**Point defects in crystals that contain tantalum: maximum atomic spin moment and gap between filled and empty levels**

Here are 8 point defects in crystals that contain tantalum together with their maximum atomic spin moment and gap between filled and empty levels. These values are calculated, not measured: the method is r2SCAN, and the program is VASP. All crystal structures were first relaxed with PBEsol, and the calculations were then done on those structures.

```
crystal    crystal structure                             defect  max. spin moment of an atom (μB)  gap between filled and empty levels (eV)
NaTaGeO5                C2/c       Ta vacancy, cell of 31 atoms                              0.99                                      0.77
RbTaO3                  C2/m                            8.33% N                              0.54                                      1.25
YTaO4                   P2/c          N-doped, cell of 24 atoms                              0.53                                      1.21
Li3TaO4               Pmn2_1  Ta interstitial, cell of 33 atoms                              0.33                                      0.57
Ta2O5                   Pmmn                             25% Ce                              0.25                                      0.00
Y2TaNbO8                  C2         Ba-doped, cell of 24 atoms                              0.18                                      0.00
LiTaO3                   R3c       Li vacancy, cell of 39 atoms                              0.12                                      0.00
Li2TaNbO6                 R3         Hf-doped, cell of 40 atoms                              0.11                                      0.00
```

There is a clear tendency here: where the maximum atomic spin moment is larger, the gap between filled and empty levels is usually larger too. An exception appears with the Ta vacancy in NaTaGeO5 and RbTaO3 with 8.33% N. Although the Ta vacancy in NaTaGeO5 has the larger maximum atomic spin moment (0.99 μB against 0.54 μB), its gap between filled and empty levels of 0.77 eV is smaller than the 1.25 eV of RbTaO3 with 8.33% N.